Crystals of space group Pmm2: densities of states near the Fermi level

This table gives calculated values of the densities of states near the Fermi level for 6 crystals of space group Pmm2. The calculations used PBEsol as implemented in SIESTA. Before these calculations, the structures were relaxed with a different method, rev-vdW-DF2. The mean atomic mass requires no calculation beyond the formula, so it is not a computed result.

\begin{tabular}{lrr}
\hline
crystal & mean atomic mass (u) & DOS within 0.2 eV of the Fermi level (states/eV per atom) \\
\hline
SiPbC2 & 64.8 & 0.303 \\
SiSnC2 & 42.7 & 0.342 \\
TaRuPb2O6 & 79.2 & 0.378 \\
TaSiC2 & 58.3 & 0.357 \\
TiSiC2 & 25.0 & 0.397 \\
AlB3Sb2N2 & 41.4 & 0.104 \\
\hline
\end{tabular}

There is no obvious connection here between the mean atomic mass and the density of states near the Fermi level. Among these crystals, the density of states near the Fermi level is highest for TiSiC2 and lowest for AlB3Sb2N2, at 0.397 states/eV per atom and 0.104 states/eV per atom respectively.